We list 9 magnesium vacancies in the table below. Each row shows the defect formation energy, maximum shift of a host atom and outward shift of the neighbours of one crystal. These values were computed with SevenNet-l3i5 in SevenNet.

```
crystal     crystal structure                                                defect  defect formation energy (eV)  max. shift of a host atom (Å)  mean outward shift of neighbours (Å)
LuMg6Sc                 P-6m2            Mg vacancy (site 1 of 2), cell of 23 atoms                         1.151                           0.10                                -0.011
Mg5Pb                     R32  Mg vacancy (next to 9 Mg and 3 Pb), cell of 23 atoms                         0.430                           0.10                                -0.034
MgPb3Se4                 R-3m                          Mg vacancy, cell of 31 atoms                         2.718                           0.12                                 0.117
Mg5ZnO6                  Cmmm            Mg vacancy (site 3 of 3), cell of 23 atoms                         7.376                           0.14                                 0.115
Mg2ZnO3                  Immm                          Mg vacancy, cell of 29 atoms                         6.843                           0.18                                 0.154
Mg4TeSeS2                P3m1   Mg vacancy (next to 3 S and 1 Te), cell of 31 atoms                         3.933                           0.19                                -0.019
Mg3P2                   P-3m1            Mg vacancy (4-fold site), cell of 29 atoms                         1.528                           0.31                                 0.103
Mg3Zn2CdO6               P3m1            Mg vacancy (site 2 of 3), cell of 35 atoms                         8.029                           0.35                                 0.295
MgZnO2                     C2            Mg vacancy (site 2 of 3), cell of 35 atoms                         7.814                           0.36                                 0.265
```

The table shows a tendency. The maximum shift of a host atom mostly grows with the defect formation energy. The Mg vacancy in Mg5ZnO6 and the Mg vacancy in Mg3P2 go against this tendency. The defect formation energy of the Mg vacancy in Mg5ZnO6 is higher, at 7.376 eV against 1.528 eV. Yet its maximum shift of a host atom is smaller, at 0.14 Å against 0.31 Å.